Below are the transverse speed of sound, elastic constant C11 and mean nearest-neighbour distance for 8 crystals of three elements. All values were calculated with PET-OMat-S using UPET 0.3.1.

| crystal | transverse speed of sound (km/s) | C11 (GPa) | mean nearest-neighbour distance (Å) |
|---|---|---|---|
| VCr3Te6 (R-3) | 2.227 | 85.85 | 2.72 |
| NbSi4C5 (R3m) | 4.998 | 399.09 | 1.92 |
| Sc2CS (P3m1) | 2.921 | 111.14 | 2.21 |
| YAl4N5 (R-3m) | 5.519 | 409.49 | 2.10 |
| Sc4GaPt3 (R-3m) | 1.781 | 175.79 | 2.84 |
| MoPbO3 (cubic perovskite) | 2.224 | 197.93 | 2.21 |
| BaRuO3 (cubic perovskite) | 3.135 | 232.17 | 2.19 |
| Co2AgIr (P4/mmm) | 2.325 | 246.23 | 2.66 |

Of all the crystals listed, Sc4GaPt3 has the largest mean nearest-neighbour distance (2.84 Å) and NbSi4C5 the smallest (1.92 Å). A larger mean nearest-neighbour distance mostly goes with a lower transverse speed of sound in this table. Against this tendency, Co2AgIr has a larger mean nearest-neighbour distance than MoPbO3 (2.66 Å against 2.21 Å) and still a higher transverse speed of sound (2.325 km/s against 2.224 km/s).